**Crystals of two elements and their minimum direct gaps**

We calculated the minimum direct gaps of 14 crystals of two elements with SCAN, using VASP 6.6.1, and the results are listed below. We did not relax the structures with the same method. They had already been relaxed with rev-vdW-DF2. The mean atomic mass in the table is not a calculated result. It follows directly from the formula.

```
crystal  structure  mean atomic mass (u)  minimum direct gap (eV)
WTe2           R3m                146.35                      1.2
HfCl4         P2/c                 64.06                      4.3
IF3         Cmc2_1                 45.97                      2.2
WS2            R3m                 82.65                      1.9
BN        P6_3/mmc                 12.41                      4.0
ClF3        Cmc2_1                 23.11                      3.1
MoO3          Pnma                 35.99                      2.9
BN           P-6m2                 12.41                      5.0
WO2            R3m                 71.95                      1.7
WSe2      P6_3/mmc                113.93                      1.6
WSe2           R3m                113.93                      1.7
BrF3        Cmc2_1                 34.22                      2.6
SnO         Pmn2_1                 67.35                      2.3
MoO3          Cmcm                 35.99                      1.2
```

- Replacing one element by the next heavier member of its group gives no steady trend in minimum direct gap: WO2 1.7 eV, WS2 1.9 eV, WSe2 (R3m) 1.7 eV, WTe2 1.2 eV.
- On the whole, a higher mean atomic mass goes with a smaller minimum direct gap in this table. Expect some exceptions.
- Not every pair follows this. For WS2 the mean atomic mass is 82.65 u and the minimum direct gap is 1.9 eV. For MoO3 (Cmcm) they are 35.99 u and 1.2 eV. So the higher mean atomic mass here comes with the larger minimum direct gap.
- Averaged over the 5 crystals that contain tungsten, the minimum direct gap is 1.6 eV, compared with 3.1 eV for the rest.